Table of bulk modulus and elastic constant C33 for crystals that contain ruthenium

For 9 crystals that contain ruthenium, I calculated the bulk modulus and elastic constant C33 with SevenNet-l3i5 in SevenNet, and the results are in the table below. The mean atomic mass in the table is not a calculated result. It follows directly from the formula.

| crystal | mean atomic mass (u) | bulk modulus (GPa) | C33 (GPa) |
|---|---|---|---|
| TiRuCN (P4/mmm) | 43.74 | 280.4 | 560.72 |
| NbAlRu2 (P4/mmm) | 80.51 | 252.8 | 413.78 |
| GaRu3 (P6_3/mmc) | 93.23 | 254.2 | 342.11 |
| NiPtRu2 (P4/mmm) | 113.98 | 230.2 | 329.25 |
| CuRu3 (P4/mmm) | 91.69 | 290.9 | 308.31 |
| La2TiRuO6 (P4/mmm) | 52.28 | 190.9 | 271.33 |
| Ca2TiRuO6 (P4/mmm) | 32.51 | 177.4 | 264.49 |
| Co2Ni2RuSi10 (R-3m) | 41.14 | 170.2 | 240.18 |
| ScTiRuBiO6 (R3) | 49.89 | 141.6 | 155.15 |

Where the bulk modulus is higher, the elastic constant C33 tends to be higher too. Compare CuRu3 with NbAlRu2. The bulk modulus of CuRu3 is higher (290.9 GPa against 252.8 GPa), and still its elastic constant C33 of 308.31 GPa is lower than that of NbAlRu2, which is 413.78 GPa. Taking the 3 crystals that contain oxygen, the mean bulk modulus is 170.0 GPa, against 246.4 GPa for the rest. Looking at bulk modulus, CuRu3 comes out highest at 290.9 GPa and ScTiRuBiO6 lowest at 141.6 GPa.